Calculated formation energy and mean nearest-neighbour distance are given for 18 crystals of space group P4mm that contain oxygen. The calculations used rev-vdW-DF2 and were run in VASP 6.6.1. The mean atomic mass requires no calculation beyond the formula of each crystal.

| crystal | mean atomic mass (u) | formation energy (eV/atom) | mean nearest-neighbour distance (Å) |
|---|---|---|---|
| GeSnI2O2 | 79.52 | -1.007 | 2.588 |
| V2TeI2O | 83.21 | -1.011 | 2.518 |
| GeSnCl2O2 | 49.04 | -1.123 | 2.408 |
| Sn5PbO6 | 74.73 | -1.415 | 2.249 |
| GeSn5O6 | 63.51 | -1.406 | 2.210 |
| ZnPb2O3 | 87.96 | -1.198 | 2.187 |
| CuGe2Pb3O6 | 77.20 | -1.083 | 2.161 |
| ZnSn3O4 | 60.69 | -1.360 | 2.157 |
| Zn3Sn5O8 | 57.36 | -1.330 | 2.148 |
| Zn2Ge3Pb3O8 | 68.64 | -1.165 | 2.124 |
| CaCuSnO3 | 45.06 | -1.642 | 2.098 |
| ZrTi2Pb3O9 | 63.50 | -2.575 | 2.058 |
| GaInO2 | 54.14 | -1.154 | 2.044 |
| CoRhSb2O6 | 50.14 | -1.001 | 2.004 |
| CrSbO3 | 44.35 | -1.614 | 1.998 |
| MnSbO3 | 44.94 | -1.462 | 1.986 |
| TiSbO3 | 43.52 | -2.167 | 1.973 |
| NiSbO3 | 45.69 | -1.061 | 1.970 |

The mean nearest-neighbour distance ranges from 1.970 Å for NiSbO3 to 2.588 Å for GeSnI2O2. There is a tendency for the mean nearest-neighbour distance to be larger in crystals whose mean atomic mass is higher, with some exceptions. Zn2Ge3Pb3O8 and GeSnCl2O2 do not follow this tendency. Zn2Ge3Pb3O8 has the higher mean atomic mass (68.64 u against 49.04 u), but its mean nearest-neighbour distance (2.124 Å) is smaller than that of GeSnCl2O2 (2.408 Å). Not all of these crystals are known to be obtainable, and calculations of this kind cannot settle this. Some exist only on paper.